# Table of density of states near the Fermi level and volume per atom for crystals of two elements

The table lists the density of states near the Fermi level and volume per atom of 12 crystals of two elements, calculated with PBEsol in GPAW.

| crystal | structure | DOS within 0.2 eV of the Fermi level (states/eV per atom) | volume per atom (Å³) |
|---|---|---|---|
| Ge2C | I4_1/amd | 0.2 | 15.26 |
| PtRe | Pmma | 0.9 | 14.62 |
| PtRu2 | P-62m | 1.1 | 13.88 |
| YTe | WC type | 1.3 | 28.21 |
| TaSi | rock salt | 0.6 | 16.67 |
| CeZn2 | P6/mmm | 2.0 | 19.00 |
| TaMo5 | P2/m | 0.5 | 15.66 |
| SiPb3 | P3m1 | 0.4 | 34.65 |
| LaPb2 | P6/mmm | 0.7 | 30.49 |
| CuO | zinc blende | 1.2 | 11.18 |
| TaAs | NiAs type | 0.3 | 16.99 |
| TaB | rock salt | 0.2 | 11.90 |

A mean density of states near the Fermi level of 0.4 states/eV per atom is found for the 4 crystals that contain tantalum, and one of 1.0 states/eV per atom for the others. Sorting by density of states near the Fermi level does not bring the volume per atom into any recognisable order for this set.